The table below lists the elastic constant C33 and bulk modulus of 11 crystals that contain yttrium, calculated with SevenNet-l3i5 in SevenNet.

| crystal | structure | C33 (GPa) | bulk modulus (GPa) |
|---|---|---|---|
| NaYSn2O6 | P4/mmm | 298 | 153 |
| Y2O3 | P-4m2 | 203 | 116 |
| LuYO3 | P3m1 | 169 | 145 |
| YGaIn2N4 | I-4 | 175 | 137 |
| Y2AlGaO6 | P-6m2 | 244 | 166 |
| LuY2ScO6 | P-6m2 | 200 | 146 |
| YScInN3 | I4mm | 237 | 155 |
| Y2Sc2InN5 | R3m | 322 | 181 |
| Y2TiAlO6 | P4/mmm | 374 | 204 |
| Y4Sb2S3 | P-6m2 | 100 | 56 |
| LaYAl2O6 | P-3m1 | 258 | 155 |

- If the crystals are compared in pairs, the one with the higher elastic constant C33 usually also has the higher bulk modulus.
- NaYSn2O6 and Y2AlGaO6 go against this tendency. The elastic constant C33 is higher for NaYSn2O6 (298 GPa) than for Y2AlGaO6 (244 GPa), whereas the bulk modulus of NaYSn2O6, 153 GPa, is lower than that of Y2AlGaO6, 166 GPa.
- Y2O3 and LuYO3 also go against the trend. The elastic constant C33 of Y2O3 is higher than that of LuYO3 (203 GPa and 169 GPa respectively), but the bulk modulus of Y2O3, at 116 GPa, is lower than the 145 GPa found for LuYO3.
- The mean bulk modulus is 175 GPa among the 3 crystals that contain aluminium and 136 GPa among the remainder.
- At the top of the range for bulk modulus is Y2TiAlO6, with 204 GPa. At the bottom is Y4Sb2S3, with 56 GPa.